Using HSE06@PBE in GPAW 26.7.0, we calculated the minimum direct gaps of 15 crystals that contain beryllium, and the results are collected in the table below. Each structure had first been relaxed with PBEsol, a separate method from that used for the calculations themselves. Mean atomic masses come straight from the formulae rather than from the calculations.

| crystal | structure | minimum direct gap (eV) | mean atomic mass (u) |
|---|---|---|---|
| BeHgS2 | R3m | 1.874 | 68 |
| BeSiP2 | R3m | 2.231 | 25 |
| Be3B2O6 | P4_2/mnm | 9.935 | 13 |
| Be2CdHgS4 | P3m1 | 1.896 | 57 |
| ZnBeS2 | P6_3mc | 4.503 | 35 |
| Be3HgSe2S2 | P3m1 | 2.418 | 56 |
| BaBe2N2 | I4/mcm | 2.528 | 37 |
| K4BeSb2 | R-3m | 1.683 | 58 |
| ZnBe2H6 | C222 | 6.765 | 10 |
| LiBeBO3 | P-1 | 8.246 | 12 |
| BeTe | zinc blende | 4.438 | 68 |
| Zn3BeO4 | P3m1 | 3.147 | 34 |
| BeAg2SiO4 | Pc | 2.786 | 40 |
| Be4TeO7 | F-43m | 3.295 | 23 |
| ZnBeS2 | P-4m2 | 4.208 | 35 |

For minimum direct gap, Be3B2O6 sits at the upper end of the table with 9.935 eV and K4BeSb2 at the lower end with 1.683 eV. A higher mean atomic mass tends to go with a smaller minimum direct gap in this table. One pair that breaks the pattern is BeTe and BeSiP2. Although BeTe has a higher mean atomic mass (68 u, compared with 25 u for BeSiP2), its minimum direct gap is larger (4.438 eV, compared with 2.231 eV).